## Calculated mean nearest-neighbour distance and surface energy of films with (001) faces

The table lists 13 films with (001) faces with their mean nearest-neighbour distance and surface energy. We calculate all values with PET-OMat-S in UPET 0.3.1.

```
crystal,crystal structure,film,mean nearest-neighbour distance (Å),surface energy (J/m²)
IrO2(001),rutile,8.0 Å,1.94,2.3
ZnS(001),P4_2/mnm,11.4 Å,2.29,0.4
BaCeO3(001),Pnma,12.4 Å,2.31,0.8
Fe(001),bcc,11.2 Å,2.45,2.7
Ga2Ni3Sn2(001),C2/m,14.7 Å,2.46,0.8
Al9Pt2(001),P2_1/c,8.8 Å,2.53,1.2
Al3Ru2(001),I4/mmm,21.5 Å,2.55,1.2
WSiGe(001),Cmcm,11.6 Å,2.58,1.7
Ru(001),fcc,9.4 Å,2.62,3.0
WMo(001),Imma,17.8 Å,2.71,3.0
Pd(001),fcc,13.8 Å,2.78,1.5
Zr2Hf3(001),C2/m,7.2 Å,3.03,1.7
La(001),fcc,10.3 Å,3.67,0.6
```

In this table the surface energy and the mean nearest-neighbour distance show no clear relation. IrO2(001) shows the smallest mean nearest-neighbour distance, 1.94 Å. La(001) shows the largest, 3.67 Å.